Calculated minimum optical phonon frequency, formation energy and shear modulus of crystals of space group Pmm2

The table lists the minimum optical phonon frequency, formation energy and shear modulus of 9 crystals of space group Pmm2, calculated with SevenNet-l3i5 in SevenNet.

| crystal | min. optical phonon at Γ (cm⁻¹) | formation energy (eV/atom) | shear modulus (GPa) |
|---|---|---|---|
| HfTi2WSi4 | 82 | -0.4333 | 63 |
| MnCoPd3Pt3 | 78 | -0.1670 | 75 |
| Zr3NbO8 | 70 | -3.0252 | 41 |
| Ti2TaMoSi4 | 67 | -0.4697 | 54 |
| AlCuAg2 | 63 | -0.0636 | 20 |
| Al3Ga3As2P4 | 60 | -0.4971 | 37 |
| Cu3Pd3Sn2 | 56 | -0.2925 | 24 |
| Ag3Pd3Sn2 | 47 | -0.2869 | 24 |
| Au3Pd3Sn2 | 28 | -0.2795 | 14 |

The shear modulus ranges from 14 GPa for Au3Pd3Sn2 to 75 GPa for MnCoPd3Pt3. Crystals with a higher minimum optical phonon frequency tend to have a higher shear modulus as well, though not without exception.

Compare AlCuAg2 and Cu3Pd3Sn2: the first has the higher minimum optical phonon frequency, 63 cm⁻¹ against 56 cm⁻¹, but its shear modulus is lower, 20 GPa against 24 GPa. Averaged over the 3 crystals that contain tin, the shear modulus is 21 GPa. Over the remaining crystals it is 48 GPa.